### Crystals of space group R3m: formation energy and volume per atom

Calculated formation energy and volume per atom are given for 10 crystals of space group R3m. The calculations used PBEsol and were run in GPAW.

| crystal | formation energy (eV/atom) | volume per atom (Å³) |
|---|---|---|
| In2PN | 0.07 | 20.1 |
| Cs4SnTeS3 | -0.96 | 40.0 |
| Li4HgRh2Pb | -0.27 | 15.7 |
| In2SbN | 0.29 | 23.4 |
| Bi3As5 | 0.02 | 26.2 |
| BaZnGaPt | -0.57 | 24.0 |
| AlAgAu | -0.17 | 16.5 |
| CdSnAsP | 0.01 | 26.7 |
| CoPdSO | -0.56 | 12.6 |
| ZnSnTe3 | -0.16 | 27.1 |

Of the crystals listed, In2SbN has the highest formation energy, at 0.29 eV/atom, and Cs4SnTeS3 the lowest, at -0.96 eV/atom. In these data the volume per atom is not a useful indicator of the formation energy.